Listed below are 14 point defects in crystals that contain gold with their maximum shift of a host atom and density of states near the Fermi level, calculated in GPAW at the PBEsol level.

| crystal | crystal structure | defect | max. shift of a host atom (Å) | DOS within 0.4 eV of the Fermi level (states/eV per atom) |
|---|---|---|---|---|
| CoAu3 | Cu3Au type | Co vacancy, cell of 31 atoms | 0.010 | 1.1 |
| CdAu | R-3m | Cd-on-Au antisite, cell of 32 atoms | 0.055 | 0.3 |
| Li3Au | Fm-3m | Au-on-Li antisite (next to 8 Li), cell of 32 atoms | 0.062 | 0.3 |
| In2Au | antifluorite | Au interstitial, cell of 25 atoms | 0.070 | 0.3 |
| AlGaAu | R-3m | Al vacancy, cell of 23 atoms | 0.075 | 0.3 |
| Ba2AuPtAs2 | P-6m2 | Au-on-Pt antisite, cell of 24 atoms | 0.081 | 0.3 |
| LuInAu2 | Heusler | In vacancy, cell of 31 atoms | 0.120 | 0.4 |
| Ag3Au3Sn2 | P-6m2 | Au vacancy, cell of 23 atoms | 0.122 | 0.3 |
| InAu2Sn2Sb | P-4m2 | Sb vacancy, cell of 23 atoms | 0.192 | 0.4 |
| MnAuSn | half-Heusler | Au vacancy, cell of 23 atoms | 0.259 | 0.4 |
| Li4GaAu2As | R3m | Au-on-Li antisite (next to 3 As, 4 Au, 3 Ga and 4 Li), cell of 32 atoms | 0.278 | 0.2 |
| Au | fcc | Au interstitial, cell of 28 atoms | 0.410 | 0.3 |
| Ga2InAu2 | P6_3/mmc | B interstitial, cell of 31 atoms | 0.691 | 0.3 |
| Cu3AuSn2Bi2 | P3m1 | Bi interstitial, cell of 33 atoms | 2.728 | 0.4 |

In this set, the density of states near the Fermi level does not follow the maximum shift of a host atom in any clear way. The Bi interstitial in Cu3AuSn2Bi2 shows the largest maximum shift of a host atom in the table, 2.728 Å. The smallest maximum shift of a host atom, 0.010 Å, belongs to the Co vacancy in CoAu3.